We calculated the maximum gap near the Fermi level, change in volume per atom and distance to the site's neighbours of 17 point defects in crystals that contain silicon with LDA. The calculations used CP2K 2026.2. The table gives the results.

| crystal | crystal structure | defect | max. gap near the Fermi level (eV) | change in volume (%) | mean distance to neighbours (Å) |
|---|---|---|---|---|---|
| Si3SnC4 | P3m1 | 8.33% In, −1.5% biaxial strain in the (0001) plane | 1.24 | 1.413 | 2.12 |
| Zn2Si2As3P | C2 | Ga-doped, cell of 48 atoms | 1.07 | 0.356 | 2.39 |
| SiH | P-3m1 | Sb-doped, cell of 36 atoms | 1.61 | 1.864 | 1.70 |
| ZnSiP2 | I-42d | Ge-doped, cell of 32 atoms | 1.16 | 0.576 | 2.30 |
| SiGe2 | F222 | 12.5% As, −1% biaxial strain in the (110) plane | 0.29 | 0.097 | 2.43 |
| Si | Cmcm | Sb-doped, cell of 36 atoms | 0.29 | 1.397 | 2.56 |
| Si7Ge6C | R3 | B-doped, cell of 28 atoms | 0.47 | -2.775 | 2.07 |
| Si5Ge3 | Pm | Sb-doped, cell of 32 atoms | 0.27 | 1.310 | 2.57 |
| SiS2 | CdI2 type | Ge-doped, cell of 27 atoms | 1.05 | 0.911 | 2.36 |
| Si3Ge | P2/m | B-doped, cell of 32 atoms | 0.35 | -2.808 | 2.06 |
| MgSiO3 | Imm2 | 25% Al | 4.68 | 2.379 | 1.87 |
| Si7SnC8 | R3m | 4.76% Ga | 0.46 | 0.732 | 1.99 |
| SiC | wurtzite | N-doped, +1.5% biaxial strain in the (0001) plane, cell of 36 atoms | 2.35 | -0.587 | 1.93 |
| SiGe3 | R3m | P-doped, cell of 28 atoms | 0.37 | -0.978 | 2.35 |
| SiGe | zinc blende | 6.25% In | 0.37 | 1.720 | 2.53 |
| Si2Ge3Sn | I-4m2 | Bi-doped, cell of 30 atoms | 0.28 | 0.974 | 2.68 |
| CdSiP2 | I-42d | 10% Ga | 1.20 | -0.939 | 2.40 |

The maximum gap near the Fermi level ranges from 0.27 eV for Sb-doped Si5Ge3 to 4.68 eV for MgSiO3 with 25% Al. Maximum gap near the Fermi level and distance to the site's neighbours mostly run in opposite directions. A larger maximum gap near the Fermi level usually comes with a smaller distance to the site's neighbours. Compare CdSiP2 with 10% Ga with B-doped Si3Ge. The maximum gap near the Fermi level of CdSiP2 with 10% Ga is larger, at 1.20 eV against 0.35 eV. But its distance to the site's neighbours is larger, at 2.40 Å against 2.06 Å. The 7 crystals that contain germanium have a mean maximum gap near the Fermi level of 0.34 eV. The others have a mean of 1.51 eV.